Computed elastic constant C44, Debye temperature, volume per atom and longitudinal speed of sound across crystals that contain lead

The table covers 8 crystals that contain lead. Each row gives elastic constant C44, Debye temperature, volume per atom and longitudinal speed of sound as calculated with PET-OMAD-S, using UPET.

| crystal | structure | C44 (GPa) | elastic Debye temperature (K) | volume per atom (Å³) | longitudinal speed of sound (km/s) |
|---|---|---|---|---|---|
| Pb5SeS4 | I4/mmm | 11.6 | 197 | 26.29 | 3.29 |
| SnPb4Te4Se | R3m | 40.5 | 167 | 31.92 | 2.95 |
| PbO | rock salt | 30.4 | 247 | 17.41 | 3.59 |
| PbSnS2 | R-3m | 47.2 | 226 | 24.64 | 3.68 |
| K4PbTe3 | I4/mcm | 5.7 | 135 | 35.42 | 2.56 |
| Ba3PbO | Pm-3m | 25.5 | 198 | 32.02 | 3.26 |
| Sc3PbB | Pm-3m | 59.4 | 411 | 19.83 | 5.37 |
| MoPb2 | P6_222 | 41.6 | 208 | 21.73 | 3.44 |

I see a tendency for the Debye temperature to be lower in crystals whose volume per atom is larger. Compare PbSnS2 with MoPb2. The volume per atom is 24.64 Å³ for PbSnS2 and 21.73 Å³ for MoPb2. The Debye temperature is 226 K and 208 K. So PbSnS2 has the larger volume per atom and yet the higher Debye temperature. The volume per atom is largest for K4PbTe3, at 35.42 Å³, and smallest for PbO, at 17.41 Å³.